Density and volume per atom computed for crystals that contain tantalum

The table below lists the density and volume per atom of 19 crystals that contain tantalum, calculated with PBEsol in VASP.

```
crystal             density (g/cm³)  volume per atom (Å³)
Ta2Se5 (Pbam)                 6.346                28.290
Ta2Se (P4/nmm)               13.170                18.528
TaNbAl2 (Heusler)             8.320                16.357
Ta5Si3 (I4/mcm)              13.130                15.635
TaAl2Ir (I-4m2)              11.735                15.111
ScTaFe2 (Heusler)            10.101                13.875
ZrTa2MoC2 (P3m1)             11.448                13.854
Ta5Al2C3 (R-3m)              12.237                13.499
TaCo2Ru2Mo (Imm2)            12.343                13.383
TaInN2O (C2/m)                9.317                12.112
ZrTaC2 (P4/nmm)              10.436                11.782
ScTaC2 (R-3m)                 9.047                11.468
NaLaTaAlO6 (F-43m)            6.773                11.420
TaVO4 (I4_1md)                7.534                10.870
TaNb3N4 (Fmm2)               10.055                10.646
TaNb3N4 (C2/m)               10.165                10.530
Ta3RuO8 (R-3)                10.301                10.369
Ta2Cr2CN3 (C2/m)             11.546                 9.347
TaNbCr4C6 (Pmmm)              8.219                 9.325
```

Of all entries, Ta2Se5 has the largest volume per atom (28.290 Å³) and TaNbCr4C6 the smallest (9.325 Å³). Knowing the volume per atom of a crystal in this table says little about its density.

The density is the mean atomic mass divided by the volume per atom. With the mass in u and the volume in Å³, multiplying by 1.6605 gives the density in g/cm³. Compare Ta2Cr2CN3 and TaNbCr4C6. Their volumes per atom are close (9.347 Å³ and 9.325 Å³), while their densities are not (11.546 g/cm³ and 8.219 g/cm³).